For 11 crystals that contain aluminium, the minimum direct gap and effective electron mass were calculated with LDA, using Quantum ESPRESSO. The table collects the results. Before these calculations, all structures were relaxed with a different method, PBEsol.

\begin{tabular}{lrr}
\hline
crystal & minimum direct gap (eV) & electron mass (mₑ) \\
\hline
ScAl3O6 (R3) & 5.2 & 2.37 \\
AlBN2 (Pmc2\_1) & 4.6 & 0.70 \\
ScAlO3 (R3m) & 4.4 & 1.48 \\
LaAlO3 (R-3c) & 4.0 & 0.78 \\
Al2GaN3 (P-3m1) & 3.9 & 0.35 \\
YAlO3 (cubic perovskite) & 3.4 & 0.45 \\
AlAgO2 (P6\_3/mmc) & 2.7 & 0.52 \\
YAl4InN6 (Cm) & 2.3 & 0.27 \\
NaAlO2 (P6\_3/mmc) & 1.7 & 0.35 \\
Y3Al2InN6 (P3m1) & 1.2 & 0.22 \\
Al3SbAs2 (Imm2) & 1.0 & 0.33 \\
\hline
\end{tabular}

ScAl3O6 has the largest effective electron mass in the table, 2.37 mₑ, and Y3Al2InN6 has the smallest, at 0.22 mₑ. The effective electron mass and the minimum direct gap tend to rise together: a larger effective electron mass usually comes with a larger minimum direct gap. Compare AlAgO2 with Al2GaN3: a larger effective electron mass for AlAgO2 (0.52 mₑ against 0.35 mₑ) comes with a smaller minimum direct gap (2.7 eV against 3.9 eV). Among the 6 crystals that contain oxygen, the mean effective electron mass is 0.99 mₑ. The other crystals give a mean of 0.37 mₑ.